### Crystals that contain chlorine: band gaps

What follows are calculated band gaps for 11 crystals that contain chlorine. I did the calculations in VASP at the SCAN level. The atomic positions and cells were taken from a prior PBEsol relaxation. Keep in mind that the mean atomic mass is not a computed result. It is fixed by the composition. Calculations of this kind do not tell us whether all of these crystals can actually be made, and some of them exist only on paper.

```
crystal              band gap (eV)  mean atomic mass (u)
Ca2Hf2SnCl5 (Immm)             0.0                 73.31
Rb2Cu2Br3Cl3 (Cm)              0.0                 64.41
TiNbCl6 (Fm-3m)                0.0                 44.18
Na2AlTlCl6 (P4/mmm)            0.0                 49.00
Zn2NCl (P-4m2)                 0.5                 45.05
Ag4BrCl3 (P4/mmm)              0.6                 77.22
Ba4P2ClF (C2/m)                1.3                 83.21
Cs2InAgCl6 (Fm-3m)             1.3                 70.12
Cs2LiGaCl6 (Fm-3m)             3.1                 55.52
Rb2Ca2BrCl5 (Cmmm)             5.4                 50.82
RbCl (rock salt)               5.6                 60.46
```

I looked for a trend between band gap and mean atomic mass, but the values look scattered. I averaged the band gap separately: 3.7 eV for the 3 crystals that contain rubidium, and 0.8 eV for the rest.